We calculated the densities of states near the Fermi level of 12 crystals of three elements with LAK, running VASP, and the values are set out in the table below. Relaxation of the crystal structures had been carried out earlier, with PBE. The mean atomic mass was derived from the formula of each crystal rather than from the calculations.

| crystal | DOS within 0.2 eV of the Fermi level (states/eV per atom) | mean atomic mass (u) |
|---|---|---|
| Lu6AuHg (Pm-3) | 0.89 | 181 |
| SrHgBi (P6_3/mmc) | 0.44 | 166 |
| Ag2AuSn (Pmm2) | 0.25 | 133 |
| Ag2AuRu (Pmm2) | 0.61 | 128 |
| Al2RhIr (P4/mmm) | 0.28 | 87 |
| NbW2C3 (Immm) | 0.42 | 83 |
| HfNbN2 (R-3m) | 0.32 | 75 |
| InCo2Cu (P3m1) | 0.83 | 74 |
| RuBiO3 (R3c) | 0.63 | 72 |
| Y2Zr3Al3 (Amm2) | 0.72 | 67 |
| Zr2SiC (Pmmn) | 0.22 | 56 |
| HfTi3Si4 (Pmm2) | 0.50 | 54 |

No clear relation between the mean atomic mass and the density of states near the Fermi level appeared in this table. With a mean atomic mass of 75 u for HfNbN2 and 74 u for InCo2Cu, the two were almost equal in this respect, yet their density of states near the Fermi level differed clearly, at 0.32 states/eV per atom against 0.83 states/eV per atom. The values of the density of states near the Fermi level spanned the range between Zr2SiC, with 0.22 states/eV per atom, and Lu6AuHg, with 0.89 states/eV per atom.